# Crystals of space group Pm-3m: Young's modulus and mean nearest-neighbour distance

Calculated Young's modulus and mean nearest-neighbour distance for 9 crystals of space group Pm-3m are given in the table. The calculations used rigid-ion Morse as implemented in LAMMPS. The mean atomic mass requires no calculation beyond the formula itself.

| crystal | mean atomic mass (u) | Young's modulus (GPa) | mean nearest-neighbour distance (Å) |
|---|---|---|---|
| ZnNi3O4 | 38.18 | 291.0 | 2.092 |
| MgNi3O4 | 33.05 | 279.5 | 2.101 |
| Mg3ZnO4 | 25.29 | 258.8 | 2.111 |
| Ba7CaZr8O24 | 52.88 | 257.7 | 2.265 |
| MnZn3O4 | 39.38 | 251.3 | 2.119 |
| Ca3ZnO4 | 31.20 | 178.3 | 2.340 |
| SrMg3O4 | 28.07 | 174.7 | 2.288 |
| Sr3MgO4 | 43.90 | 118.2 | 2.501 |
| Sr3ZnO4 | 49.03 | 116.3 | 2.501 |

- Sr3ZnO4 shows the lowest Young's modulus (116.3 GPa), and ZnNi3O4 the highest (291.0 GPa).
- On the whole, the mean nearest-neighbour distance runs against the Young's modulus: where the Young's modulus is higher, the mean nearest-neighbour distance is usually smaller.
- One departure from the trend: Ba7CaZr8O24 has a higher Young's modulus than MnZn3O4 (257.7 GPa versus 251.3 GPa), while its mean nearest-neighbour distance is larger (2.265 Å versus 2.119 Å).
- The 3 crystals that contain strontium have a mean Young's modulus of 136.4 GPa, against 252.8 GPa for the others.
- For Mg3ZnO4 258.8 GPa, Ca3ZnO4 178.3 GPa, Sr3ZnO4 116.3 GPa, with one element exchanged down the periodic table, the Young's modulus decreases monotonically.